## A table of electron affinity, ionisation energy and minimum direct gap for films that contain strontium

For 19 films that contain strontium, we calculated the electron affinity, ionisation energy and minimum direct gap using HSE06@PBE as implemented in GPAW, and the results are collected here. The geometries used here come from earlier relaxations with r2SCAN.

| crystal | crystal structure | film | electron affinity (eV) | ionisation energy (eV) | minimum direct gap (eV) |
|---|---|---|---|---|---|
| SrBi2O6(11-20) | P-31m | 5.6 Å | 5.95 | 8.416 | 2.468 |
| SrMgSe2(110) | P4/mmm | 14.8 Å | 3.18 | 5.029 | 1.844 |
| SrGaSiH(11-20) | P3m1 | 8.4 Å | 3.14 | 4.208 | 1.154 |
| Sr2HfSiO6(110) | Fm-3m | 5.5 Å | 2.85 | 5.890 | 3.037 |
| SrAgSF(100) | P4/nmm | 6.1 Å | 2.77 | 4.399 | 1.627 |
| SrCaTe2(110) | P4/mmm | 12.9 Å | 2.36 | 5.035 | 2.677 |
| SrTe(001) | – | 13 Å, Sr at the surface | 2.32 | 5.001 | 2.680 |
| SrC2(110) | I4/mmm | 5.8 Å | 2.27 | 5.535 | 3.810 |
| SrWO4(001) | I4_1/a | 8.9 Å | 2.19 | 8.434 | 6.244 |
| BaSrTe2(001) | – | 13 Å, Ba at the surface | 2.15 | 4.491 | 2.339 |
| Sr2PdO3(001) | Immm | 12.7 Å | 2.07 | 4.091 | 2.206 |
| Sr3P4(010) | Fdd2 | 8.6 Å | 1.83 | 3.517 | 1.727 |
| SrS(110) | rock salt | 4.2 Å | 1.75 | 5.302 | 3.550 |
| SrZrO3(001) | Pnma | 8.6 Å | 1.73 | 6.965 | 5.236 |
| Sr2SeS(110) | P4/mmm | 6.2 Å | 1.56 | 5.240 | 3.684 |
| SrCl2(110) | fluorite | 7.3 Å | 1.37 | 6.953 | 5.586 |
| SrF2(111) | fluorite | 9.9 Å | 1.10 | 9.493 | 8.449 |
| SrH2(001) | Pnma | 10.8 Å | 1.03 | 5.052 | 4.026 |
| BaSrF4(100) | P4/nmm | 8.4 Å | 0.78 | 8.214 | 7.432 |

In this set, the ionisation energy spans 3.517 eV (Sr3P4(010)) to 9.493 eV (SrF2(111)). Crystals with a higher ionisation energy tend to have a larger minimum direct gap as well. An exception appears for SrBi2O6(11-20) and SrH2(001), where SrBi2O6(11-20) has the higher ionisation energy (8.416 eV against 5.052 eV) but a smaller minimum direct gap (2.468 eV against 4.026 eV). The mean ionisation energy comes to 7.369 eV across the 3 crystals that contain fluorine, and to 5.572 eV across the others. With almost equal ionisation energies of 8.416 eV and 8.434 eV, SrBi2O6(11-20) and SrWO4(001) still differ clearly in minimum direct gap: 2.468 eV against 6.244 eV.